The values of volume per atom, formation energy, effective hole mass and effective electron mass in the table come from PBE calculations in VASP 6.6.1 on 11 crystals that contain lanthanum.

```json
[
  {"crystal": "LaGa2BiO6", "structure": "R3", "volume per atom (Å³)": 12.351, "formation energy (eV/atom)": -2.07, "hole mass (mₑ)": 1.81, "electron mass (mₑ)": 0.666},
  {"crystal": "La2Ti2O7", "structure": "Fd-3m", "volume per atom (Å³)": 13.089, "formation energy (eV/atom)": -3.32, "hole mass (mₑ)": 0.67, "electron mass (mₑ)": 0.931},
  {"crystal": "LaScO3", "structure": "P-3m1", "volume per atom (Å³)": 13.986, "formation energy (eV/atom)": -3.32, "hole mass (mₑ)": 3.70, "electron mass (mₑ)": 1.753},
  {"crystal": "LaSc2BiO6", "structure": "P3m1", "volume per atom (Å³)": 14.014, "formation energy (eV/atom)": -2.77, "hole mass (mₑ)": 1.63, "electron mass (mₑ)": 0.625},
  {"crystal": "La2LuAlO6", "structure": "R3", "volume per atom (Å³)": 14.183, "formation energy (eV/atom)": -3.22, "hole mass (mₑ)": 1.69, "electron mass (mₑ)": 0.619},
  {"crystal": "LaLuY2O6", "structure": "P3m1", "volume per atom (Å³)": 14.191, "formation energy (eV/atom)": -3.50, "hole mass (mₑ)": 1.22, "electron mass (mₑ)": 1.671},
  {"crystal": "LaLuO3", "structure": "I4/mcm", "volume per atom (Å³)": 14.647, "formation energy (eV/atom)": -3.47, "hole mass (mₑ)": 0.71, "electron mass (mₑ)": 0.991},
  {"crystal": "LaTaSn2O6", "structure": "R-3", "volume per atom (Å³)": 15.803, "formation energy (eV/atom)": -2.31, "hole mass (mₑ)": 0.71, "electron mass (mₑ)": 0.457},
  {"crystal": "LaAsS3", "structure": "P2_1/m", "volume per atom (Å³)": 23.148, "formation energy (eV/atom)": -1.16, "hole mass (mₑ)": 0.71, "electron mass (mₑ)": 0.438},
  {"crystal": "Ba2LaNbSe6", "structure": "C2/m", "volume per atom (Å³)": 31.258, "formation energy (eV/atom)": -1.50, "hole mass (mₑ)": 1.22, "electron mass (mₑ)": 0.418},
  {"crystal": "NaLaTeSe", "structure": "R3m", "volume per atom (Å³)": 31.925, "formation energy (eV/atom)": -1.57, "hole mass (mₑ)": 0.65, "electron mass (mₑ)": 0.601}
]
```

Where the effective electron mass is larger, the volume per atom is usually smaller. An exception is LaLuY2O6, whose effective electron mass of 1.671 mₑ is larger than that of LaGa2BiO6 (0.666 mₑ), while its volume per atom, 14.191 Å³, is larger than that of LaGa2BiO6, 12.351 Å³. The 8 crystals that contain oxygen have a mean volume per atom of 14.033 Å³, the others one of 28.777 Å³.

PBE usually gives volumes slightly larger than measured, and so densities slightly too low.